Computed density, mean nearest-neighbour distance and maximum atomic spin moment for a set of crystals that contain ruthenium

For 14 crystals that contain ruthenium, the density, mean nearest-neighbour distance and maximum atomic spin moment listed here were obtained from calculations with PBEsol, carried out in VASP.

```
crystal      structure  density (g/cm³)  mean nearest-neighbour distance (Å)  max. spin moment of an atom (μB)
NiAg2Ru        Heusler            10.71                                 2.66                               1.6
Al2Co3Ru3        P-6m2             8.99                                 2.56                               0.8
Ni3Ru5           Im-3m            11.34                                 2.53                               0.4
CeRu2Si2        I4/mmm             7.99                                 2.53                               0.2
CoRu2            P-3m1            11.60                                 2.52                               1.4
Fe7Ru            Im-3m             8.95                                 2.46                               2.3
Ni7Ru            Im-3m             9.75                                 2.42                               0.7
CoCu4Ru           R-3m             8.20                                 2.36                               1.4
La3Fe4Ru4B6       Fmm2             8.50                                 2.22                               1.3
Ba2ZrRuO6        Fm-3m             6.88                                 2.18                               1.4
Ba2SrRu3O9      P4/mmm             7.20                                 2.13                               1.1
TiRuCN          P4/mmm             7.53                                 2.06                               0.2
Ca2RuO4           Cmce             4.77                                 2.05                               0.8
VIr2RuO8          Cmm2             8.91                                 1.93                               0.6
```

Taken as a whole, the table shows a larger mean nearest-neighbour distance for crystals whose density is higher. Compare VIr2RuO8 and Ba2ZrRuO6: the density is higher for VIr2RuO8 (8.91 g/cm³ against 6.88 g/cm³), whereas the mean nearest-neighbour distance of VIr2RuO8 is smaller (1.93 Å against 2.18 Å). This does not follow the tendency. Although the density of Fe7Ru (8.95 g/cm³) is close to that of VIr2RuO8 (8.91 g/cm³), their mean nearest-neighbour distances differ markedly: 2.46 Å against 1.93 Å.